This table contains calculated values of change in volume per atom and distance to the site's neighbours for 7 point defects in crystals that contain selenium. The calculations used PET-OMAD-S and were carried out in UPET 0.3.1.

| crystal | crystal structure | defect | change in volume (%) | mean distance to neighbours (Å) |
|---|---|---|---|---|
| SnPb3Te3Se | P4/mmm | Bi-doped, cell of 32 atoms | 0.9 | 3.1832 |
| Cd3Se2S | P-3m1 | Ga-doped, cell of 24 atoms | -1.1 | 2.6999 |
| Cd2TeSe | R3m | P-doped, cell of 28 atoms | -1.0 | 2.4912 |
| Ta4GaSe8 | F-43m | 25% Nb | 0.2 | 2.7609 |
| TiSe | Pnma | 6.25% Sn | 2.7 | 2.8279 |
| MgZnSe2 | R-3m | Li-doped, cell of 28 atoms | 0.0 | 2.7183 |
| Hg4TeSe2S | Amm2 | 12.5% Cu | -4.8 | 2.4455 |

The largest value of distance to the site's neighbours is found for Bi-doped SnPb3Te3Se, the smallest for Hg4TeSe2S with 12.5% Cu. The two values are 3.1832 Å and 2.4455 Å. Crystals with a larger distance to the site's neighbours mostly have a larger change in volume per atom as well. Bi-doped SnPb3Te3Se and TiSe with 6.25% Sn deviate from this tendency. Bi-doped SnPb3Te3Se has the larger distance to the site's neighbours of the two (3.1832 Å against 2.8279 Å), yet its change in volume per atom is smaller than that of TiSe with 6.25% Sn (0.9 % against 2.7 %).